Point defects in crystals that contain sulfur: distance to the site's neighbours, change in volume per atom and substitution energy

Calculations with PET-OMat-S+D3(BJ) in UPET were performed for 9 point defects in crystals that contain sulfur, and the resulting distance to the site's neighbours, change in volume per atom and substitution energy are collected in the table below.

```
crystal   crystal structure                      defect  mean distance to neighbours (Å)  change in volume (%)  substitution energy (eV)
ZnCdSeS                Pmm2   P-doped, cell of 32 atoms                            2.381                   0.3                      1.96
Ga2S3                    Cc  As-doped, cell of 40 atoms                            2.417                   1.0                      2.00
MoS2               P6_3/mmc  Ta-doped, cell of 24 atoms                            2.430                   0.6                     −0.52
W4SeS7                   Cm   P-doped, cell of 24 atoms                            2.447                  −0.4                      1.47
CdS             zinc blende  Si-doped, cell of 32 atoms                            2.453                  −0.2                      2.14
Zn6SeS5                P3m1  In-doped, cell of 36 atoms                            2.526                   1.6                      1.19
WMoS4                 P-6m2  In-doped, cell of 24 atoms                            2.548                   2.9                      4.78
ZrTiSeS3               P3m1   I-doped, cell of 24 atoms                            2.827                   2.4                     −0.29
Zr2SeS3                P3m1   I-doped, cell of 24 atoms                            2.944                   2.7                      0.43
```

In-doped WMoS4 is found to have the highest substitution energy in the table (4.78 eV), while Ta-doped MoS2 has the lowest (−0.52 eV). Within this table, the distance to the site's neighbours gives no clear indication of the substitution energy. As-doped Ga2S3 and Ta-doped MoS2 have nearly the same distance to the site's neighbours (2.417 Å and 2.430 Å), but clearly different values of the substitution energy (2.00 eV and −0.52 eV).